# Calculated volume per atom and density for crystals of two elements

Listed here are 17 crystals of two elements with their volume per atom and density, as calculated with SevenNet-l3i5 in SevenNet. I did not calculate the mean atomic mass: it follows from the formula alone.

| crystal | structure | volume per atom (Å³) | density (g/cm³) | mean atomic mass (u) |
|---|---|---|---|---|
| LiCl | CsCl type | 17.524 | 2.008 | 21.20 |
| CaSi2 | fluorite | 24.747 | 2.153 | 32.08 |
| ZrO2 | fluorite | 11.377 | 5.995 | 41.07 |
| NbO2 | C2/m | 14.035 | 4.926 | 41.63 |
| InF3 | R-3c | 16.018 | 4.453 | 42.95 |
| Si3Ge2 | C2/m | 21.686 | 3.515 | 45.90 |
| Nb6C5 | C2/m | 12.428 | 7.500 | 56.14 |
| FeNi | P2/m | 11.355 | 8.375 | 57.27 |
| Lu2O3 | P-3m1 | 12.716 | 10.393 | 79.59 |
| Lu2O3 | Ia-3 | 13.917 | 9.496 | 79.59 |
| PdSe | rock salt | 18.912 | 8.139 | 92.70 |
| RbI | CsCl type | 45.035 | 3.915 | 106.18 |
| PtRu11 | Pmm2 | 14.094 | 12.831 | 108.90 |
| CdTe | zinc blende | 36.364 | 5.480 | 120.00 |
| PdTe2 | CdI2 type | 25.292 | 7.914 | 120.54 |
| TaGe | zinc blende | 24.873 | 8.465 | 126.79 |
| NbIr | P4/mmm | 16.212 | 14.602 | 142.56 |

On the whole, the density is higher where the mean atomic mass is higher. The tendency does not hold for RbI and Nb6C5: with 106.18 u the mean atomic mass of RbI is higher than the 56.14 u of Nb6C5, while the density of RbI, 3.915 g/cm³, is lower than that of Nb6C5, 7.500 g/cm³. The lower density of RbI comes from its larger volume per atom, 45.035 Å³ compared with 12.428 Å³ for Nb6C5, which outweighs the heavier atoms. The density ranges from 2.008 g/cm³ for LiCl to 14.602 g/cm³ for NbIr.